### Table of maximum zone-centre phonon frequency without LO shift, minimum optical phonon frequency, formation energy and mean nearest-neighbour distance for crystals of three elements

For 11 crystals of three elements, the maximum zone-centre phonon frequency without LO shift, minimum optical phonon frequency, formation energy and mean nearest-neighbour distance were calculated at the PBEsol level using GPAW 26.7.0. The results are collected in the following table.

<table>
<tr><th>crystal</th><th>max. phonon at Γ, no LO shift (cm⁻¹)</th><th>min. optical phonon at Γ (cm⁻¹)</th><th>formation energy (eV/atom)</th><th>mean nearest-neighbour distance (Å)</th></tr>
<tr><td>Pb6SeS5 (C2/m)</td><td>219.69</td><td>38.37</td><td>-0.548</td><td>2.9425</td></tr>
<tr><td>Ti3TaC4 (Pm-3m)</td><td>658.02</td><td>215.75</td><td>-0.900</td><td>2.1701</td></tr>
<tr><td>Al2GaSb3 (P3m1)</td><td>320.61</td><td>41.95</td><td>-0.126</td><td>2.6552</td></tr>
<tr><td>TaNbW2 (P4/mmm)</td><td>241.77</td><td>142.19</td><td>-0.073</td><td>2.7771</td></tr>
<tr><td>CoIrGe2 (P2_1)</td><td>285.27</td><td>70.34</td><td>-0.241</td><td>2.3881</td></tr>
<tr><td>Na3SbSe4 (I-43m)</td><td>245.32</td><td>60.64</td><td>-0.708</td><td>2.7028</td></tr>
<tr><td>LiSbS2 (P-3m1)</td><td>324.36</td><td>73.02</td><td>-0.673</td><td>2.7041</td></tr>
<tr><td>ZnAl2S4 (spinel)</td><td>445.57</td><td>119.76</td><td>-1.082</td><td>2.3431</td></tr>
<tr><td>CsRbH2 (R-3m)</td><td>719.73</td><td>45.70</td><td>-0.193</td><td>3.0097</td></tr>
<tr><td>BaAgBi (P6_3/mmc)</td><td>129.63</td><td>32.20</td><td>-0.670</td><td>3.1121</td></tr>
<tr><td>BaRuO3 (cubic perovskite)</td><td>489.92</td><td>143.43</td><td>-1.826</td><td>2.1534</td></tr>
</table>

The minimum optical phonon frequency and the mean nearest-neighbour distance tend to run in opposite directions: where the minimum optical phonon frequency is higher, the mean nearest-neighbour distance is usually smaller. Compare TaNbW2 and Al2GaSb3: the minimum optical phonon frequency is 142.19 cm⁻¹ for TaNbW2 and 41.95 cm⁻¹ for Al2GaSb3, so TaNbW2 has the higher minimum optical phonon frequency. Its mean nearest-neighbour distance, however, is larger: 2.7771 Å against 2.6552 Å. The minimum optical phonon frequency is highest for Ti3TaC4 and lowest for BaAgBi, at 215.75 cm⁻¹ and 32.20 cm⁻¹ respectively.